## Calculated densities across crystals of space group C2/m

The table below collects the calculated densities of 17 crystals of space group C2/m, obtained with PBE in the unnamed plane-wave code. Unlike the other columns, the mean atomic mass comes from the formula, not from the calculations.

```
crystal     mean atomic mass (u)  density (g/cm³)
Mn2P2O7                       26              3.6
Sc7AlN8                       28              4.2
CaMg2AsN                      36              2.7
Ni3RuSi8                      42              5.0
TaVO5                         45              5.6
Ca4TaPS8                      45              3.3
NaY2ScS4                      47              3.8
ZnSnO2                        54              6.5
Ba4NbSbS8                     73              4.3
Ir3RuSi8                      75              8.0
NaSn2As2                      82              5.1
Cu5Pt                         85             11.2
Hf5P5O2                       90              8.9
Al4Pt3                        99              9.3
WAs2                         111             10.7
BaSrPd4Sb4                   114              7.6
Ta3Te4                       150             10.4
```

- Of the crystals listed, Cu5Pt has the highest density, 11.2 g/cm³, and CaMg2AsN the lowest, 2.7 g/cm³.
- As a rule, the density tends to be higher where the mean atomic mass is higher.
- For BaSrPd4Sb4, the mean atomic mass of 114 u exceeds the 85 u of Cu5Pt, yet its density is lower, 7.6 g/cm³ against 11.2 g/cm³, contrary to the trend.
- A larger volume per atom explains why BaSrPd4Sb4 is less dense than Cu5Pt: its atoms take up 24.94 Å³, against 12.68 Å³, while their mean mass is the higher.
- Ca4TaPS8 and Sc7AlN8 likewise run against the tendency, since Ca4TaPS8 combines a higher mean atomic mass (45 u versus 28 u for Sc7AlN8) with a density of 3.3 g/cm³, which is lower than the 4.2 g/cm³ found for Sc7AlN8.
- Density is mean atomic mass over volume per atom, so Ca4TaPS8, whose atoms occupy 22.91 Å³ against 11.14 Å³, is less dense than Sc7AlN8 even though its atoms are heavier.
- On average, the density is 3.8 g/cm³ for the 3 crystals that contain sulfur, against 7.1 g/cm³ for the rest.

Calculations with PBE usually overestimate volumes slightly compared with measurement, so the densities are slightly too low.